The 10 crystals of space group R-3m in the table are listed with their band gap and bulk modulus. These were obtained from calculations with rVV10 in the unnamed code.

```
crystal,band gap (eV),bulk modulus (GPa)
C,0.000,156
Ga2TeSe2,0.000,38
GeSnSb4Te8,0.193,36
Sb2Te2Se,0.000,35
GeSe,0.000,32
Zr3TiTe8,0.000,28
MnBr2,1.566,24
CdI2,2.025,20
Ge3SnI8,1.675,19
GeSn3I8,1.554,17
```

The bulk modulus tends to fall as the band gap rises. An exception: GeSnSb4Te8, with a larger band gap than Zr3TiTe8 (0.193 eV against 0.000 eV), has a bulk modulus of 36 GPa, which is higher than the 28 GPa of Zr3TiTe8.

The same deviation also occurs for CdI2 and GeSn3I8. With 2.025 eV, CdI2 has the larger band gap of the two (GeSn3I8: 1.554 eV), yet its bulk modulus of 20 GPa is higher than the 17 GPa of GeSn3I8. Of the crystals in the table, 3 contain iodine. Their mean band gap is 1.751 eV, against 0.251 eV for the remaining ones.